**Table of minimum direct gap, volume per atom and density: crystals of space group I2_12_12_1**

Using the unnamed code and r2SCAN, the minimum direct gap, volume per atom and density were calculated for 8 crystals of space group I2_12_12_1. The results are tabulated below.

<table>
<tr><th>crystal</th><th>minimum direct gap (eV)</th><th>volume per atom (Å³)</th><th>density (g/cm³)</th></tr>
<tr><td>InAgPBr</td><td>0.9</td><td>28.7</td><td>4.8</td></tr>
<tr><td>MgPbAsP</td><td>0.5</td><td>27.8</td><td>5.0</td></tr>
<tr><td>MgSnAsP</td><td>1.4</td><td>26.3</td><td>3.9</td></tr>
<tr><td>GaCuTeSe</td><td>0.5</td><td>24.5</td><td>5.8</td></tr>
<tr><td>MgGeAsP</td><td>1.6</td><td>23.3</td><td>3.6</td></tr>
<tr><td>MgSiAsP</td><td>1.6</td><td>22.1</td><td>3.0</td></tr>
<tr><td>ZnSiAsP</td><td>1.5</td><td>20.1</td><td>4.1</td></tr>
<tr><td>SbNO</td><td>1.9</td><td>20.0</td><td>4.2</td></tr>
</table>

There is a general tendency for the minimum direct gap to decrease as the volume per atom increases, with some departures from it. A case that does not fit is the comparison of InAgPBr (volume per atom 28.7 Å³, minimum direct gap 0.9 eV) with GaCuTeSe (volume per atom 24.5 Å³, minimum direct gap 0.5 eV), where the larger volume per atom is accompanied by a larger minimum direct gap.